Below are the volume per atom, elastic constant C33 and maximum zone-centre phonon frequency without LO shift of 6 crystals of space group P4/nmm. All values come from calculations with PBE+D3(BJ) in the unnamed plane-wave code.

```
crystal   volume per atom (Å³)  C33 (GPa)  max. phonon at Γ, no LO shift (cm⁻¹)
PbO                       20.3      21.15                                395.37
ZnSe                      21.6      23.57                                240.78
SnO                       17.5      40.06                                450.02
LaBiTe2O                  28.7      69.47                                406.79
YBiS2O                    21.1      94.07                                515.27
LuBiS2O                   20.7      96.35                                522.14
```

- The elastic constant C33 ranges from 21.15 GPa for PbO to 96.35 GPa for LuBiS2O.
- Taken over the whole table, a higher elastic constant C33 is mostly found together with a higher maximum zone-centre phonon frequency without LO shift.
- The tendency does not hold for PbO and ZnSe. Of the two, PbO has the higher maximum zone-centre phonon frequency without LO shift (395.37 cm⁻¹ against 240.78 cm⁻¹), while its elastic constant C33 is lower: 21.15 GPa against 23.57 GPa.
- Averaged over the 3 crystals that contain bismuth, the elastic constant C33 comes to 86.63 GPa. For the others the mean is 28.26 GPa.